## Calculated band gap, density and mean nearest-neighbour distance for crystals of space group Pnma

For 13 crystals of space group Pnma we calculated the band gap, density and mean nearest-neighbour distance with PBE in Quantum ESPRESSO, and the table collects those values.

\begin{tabular}{lrrr}
\hline
crystal & band gap (eV) & density (g/cm³) & mean nearest-neighbour distance (Å) \\
\hline
NbPdSi & 0.000 & 8.2 & 2.519 \\
Ca2Sn & 0.000 & 3.5 & 3.218 \\
Co2Ge & 0.000 & 9.1 & 2.372 \\
Pt2Ge & 0.000 & 16.1 & 2.478 \\
AlPd2 & 0.000 & 9.0 & 2.571 \\
CoWP & 0.000 & 12.4 & 2.251 \\
IrSi & 0.000 & 12.7 & 2.422 \\
AgBiS & 0.000 & 6.6 & 2.553 \\
TiNiGe & 0.000 & 7.1 & 2.455 \\
Sc2Se3 & 0.229 & 5.1 & 2.760 \\
In2SiO5 & 2.097 & 5.1 & 1.802 \\
Ga2SiO5 & 3.193 & 4.4 & 1.721 \\
Al2SiO5 & 4.960 & 3.1 & 1.692 \\
\hline
\end{tabular}

For density, the two ends are Pt2Ge at 16.1 g/cm³ and Al2SiO5 at 3.1 g/cm³. Now compare density with band gap: crystals with a higher density mostly have a smaller band gap.

If you compare Sc2Se3 with Ca2Sn, it goes against the trend. Sc2Se3 has the higher density (5.1 g/cm³ against 3.5 g/cm³), and still its band gap (0.229 eV) is larger than that of Ca2Sn (0.000 eV). Take the 3 crystals that contain oxygen. Their mean density is 4.2 g/cm³. For the remaining crystals it's 9.0 g/cm³.